## Computed transverse speed of sound, bulk modulus, formation energy and maximum zone-centre phonon frequency without LO shift across a set of crystals of space group P4/mmm

This table reports the transverse speed of sound, bulk modulus, formation energy and maximum zone-centre phonon frequency without LO shift of 11 crystals of space group P4/mmm, calculated with PET-OMAD-S using UPET 0.3.1.

| crystal | transverse speed of sound (km/s) | bulk modulus (GPa) | formation energy (eV/atom) | max. phonon at Γ, no LO shift (cm⁻¹) |
|---|---|---|---|---|
| HfTa3C4 | 3.37 | 287.93 | -0.79 | 658.23 |
| AlRh2Mo | 3.57 | 231.42 | -0.61 | 341.34 |
| Al5Ag3 | 1.98 | 93.15 | -0.02 | 275.41 |
| Ca2CdSnS4 | 2.80 | 62.65 | -1.35 | 256.57 |
| Ti2TaBi | 1.91 | 113.20 | -0.11 | 218.53 |
| Cu2AgAu | 1.77 | 143.04 | 0.00 | 207.17 |
| Zr3Pd5 | 2.03 | 148.83 | -0.75 | 201.99 |
| CaSnBi2 | 1.29 | 46.52 | -0.45 | 151.85 |
| Ge2Sn2TeSe3 | 1.96 | 47.30 | -0.26 | 148.43 |
| HgPbTeS | 1.49 | 50.50 | -0.24 | 122.24 |
| GaAuBi2 | 0.83 | 71.24 | 0.08 | 115.28 |

With 287.93 GPa, HfTa3C4 shows the highest bulk modulus in the table, while the lowest bulk modulus, 46.52 GPa, belongs to CaSnBi2. Crystals with a higher maximum zone-centre phonon frequency without LO shift tend to have a higher bulk modulus as well. This does not hold for Al5Ag3 compared with Zr3Pd5. With a higher maximum zone-centre phonon frequency without LO shift, 275.41 cm⁻¹ versus 201.99 cm⁻¹, Al5Ag3 nonetheless has a lower bulk modulus, 93.15 GPa versus 148.83 GPa.

From calculations of this kind alone, it is not clear that all of these crystals can be made, and some exist only on paper.